Calculated work function, mean nearest-neighbour distance and density of states near the Fermi level for films that contain carbon

This data set lists the work function, mean nearest-neighbour distance and density of states near the Fermi level of 13 films that contain carbon, all calculated with PBEsol in VASP 6.6.1.

```
crystal           crystal structure                     film  work function (eV)  mean nearest-neighbour distance (Å)  DOS within 0.2 eV of the Fermi level (states/eV per atom)
HfTaC2(11-20)                  R-3m                    6.4 Å               3.824                                2.110                                                       0.43
TaNb2C3(10-10)                P-3m1                    5.4 Å               4.071                                2.046                                                       0.36
Ti2Mo2CN(010)                  Imm2                    8.4 Å               3.908                                2.022                                                       0.83
Zr2TaC2N(001)                I4/mmm                   20.5 Å               2.996                                2.197                                                       0.29
Ti3WC4(11-20)                  R-3m                    4.6 Å               4.171                                2.083                                                       0.53
Ta2C(10-10)               CdI2 type                   10.7 Å               3.702                                2.145                                                       0.68
TiC(10-10)                 P6_3/mmc                   12.4 Å               3.761                                2.043                                                       0.14
TiTaC2(001)                       –   9 Å, Ti at the surface               4.131                                2.119                                                       0.27
ZrHfC2(001)                       –   9 Å, Hf at the surface               4.178                                2.271                                                       0.16
HfTiC(010)                     Cmmm                   15.3 Å               3.531                                2.153                                                       0.64
Ti2Ta2Nb2C3(001)               C2/m                   14.5 Å               4.540                                2.121                                                       0.68
Ta3Nb2C5(001)                     –  11 Å, Nb at the surface               3.702                                2.174                                                       0.33
Ta2Nb4C3(10-10)                   –   8 Å, Ta at the surface               3.736                                2.135                                                       0.94
```

Of all crystals in the table, Ta2Nb4C3(10-10) has the highest density of states near the Fermi level (0.94 states/eV per atom) and TiC(10-10) the lowest (0.14 states/eV per atom). The density of states near the Fermi level does not follow the mean nearest-neighbour distance in any clear way here. Although TiTaC2(001) and Ti2Ta2Nb2C3(001) are almost equal in mean nearest-neighbour distance (2.119 Å against 2.121 Å), the density of states near the Fermi level of TiTaC2(001) is 0.27 states/eV per atom and that of Ti2Ta2Nb2C3(001) is 0.68 states/eV per atom.